**Summary of surface energy, work function and mean nearest-neighbour distance in films that contain carbon**

Using CP2K with PBE, we computed surface energy, work function and mean nearest-neighbour distance for 13 films that contain carbon. The values follow.

| crystal | crystal structure | film | surface energy (J/m²) | work function (eV) | mean nearest-neighbour distance (Å) |
|---|---|---|---|---|---|
| W6C5(010) | C2/m | 9.1 Å | 2.77 | 4.718 | 2.110 |
| SiGe2C(11-20) | P3m1 | 9.0 Å | 0.64 | 4.711 | 2.094 |
| TaNbC2(11-20) | P-6m2 | 4.5 Å | 2.55 | 4.003 | 2.104 |
| LaC2(001) | I4/mmm | 13.1 Å | 0.83 | 3.912 | 1.715 |
| NbSiGeC(11-20) | P3m1 | 5.5 Å | 1.16 | 3.941 | 2.081 |
| Ti2InC(11-20) | P6_3/mmc | 4.7 Å | 2.12 | 3.692 | 2.268 |
| TiTa2C3(010) | Immm | 8.9 Å | 1.62 | 3.674 | 2.125 |
| NbC(001) | rock salt | 11.1 Å | 1.48 | 3.789 | 2.183 |
| HfC(001) | rock salt | 6.9 Å | 1.94 | 3.953 | 2.253 |
| YNi2B2C(100) | I4/mmm | 3.5 Å | 2.10 | 4.234 | 1.811 |
| TiC(001) | rock salt | 12.9 Å | 1.68 | 4.534 | 2.124 |
| TiNbC(11-20) | P3m1 | 6.2 Å | 2.73 | 3.192 | 2.077 |
| ScZr2C3(001) | I4/mmm | 6.9 Å | 1.64 | 4.566 | 2.289 |

No clear link between the mean nearest-neighbour distance and the surface energy appears here. W6C5(010) and TiC(001) have nearly the same mean nearest-neighbour distance (2.110 Å, 2.124 Å) but clearly different surface energies (2.77 J/m², 1.68 J/m²).